For 14 point defects in crystals that contain sulfur, the change in volume per atom and distance to the site's neighbours were calculated with GFN1-xTB using tblite, and the results are collected below.

| crystal | crystal structure | defect | change in volume (%) | mean distance to neighbours (Å) |
|---|---|---|---|---|
| WMoSeS3 | P3m1 | 11.1% Bi | 2.150 | 2.611 |
| Mo6SnS8 | R-3 | 12.5% Se | 1.492 | 2.608 |
| TiS2 | Fd-3m | 12.5% Se | 0.987 | 2.516 |
| TaMo3S8 | P-6m2 | Cl-doped, cell of 36 atoms | 0.858 | 2.766 |
| PtS | P4_2/mmc | 12.5% As, −0.75% biaxial strain in the (001) plane | 0.669 | 2.371 |
| WS2 | P6_3/mmc | Mo-doped, +2.4% biaxial strain in the (0001) plane, cell of 24 atoms | -0.091 | 2.448 |
| Nb3S4 | P6_3/m | Ta-doped, cell of 28 atoms | -0.276 | 2.593 |
| MoS2 | P6_3/mmc | As-doped, +1.5% biaxial strain in the (0001) plane, cell of 24 atoms | -0.774 | 2.622 |
| WMoS4 | P-3m1 | V-doped, cell of 48 atoms | -1.141 | 2.366 |
| WMoSe2S2 | P-6m2 | N-doped, cell of 24 atoms | -1.439 | 2.007 |
| W2SeS3 | P3m1 | P-doped, cell of 24 atoms | -1.546 | 2.456 |
| MoSeS | R3m | 8.33% Sb | -1.988 | 2.867 |
| WSeS | Cm | 12.5% As | -2.679 | 2.538 |
| W2Se3S | Pmn2_1 | 16.7% Sb | -2.907 | 2.770 |

Values of distance to the site's neighbours range from 2.007 Å for N-doped WMoSe2S2 to 2.867 Å for MoSeS with 8.33% Sb. No clear trend connects distance to the site's neighbours with change in volume per atom in this set. The distance to the site's neighbours of TiS2 with 12.5% Se (2.516 Å) is close to that of WSeS with 12.5% As (2.538 Å), yet their change in volume per atom values differ clearly (0.987 % and -2.679 %).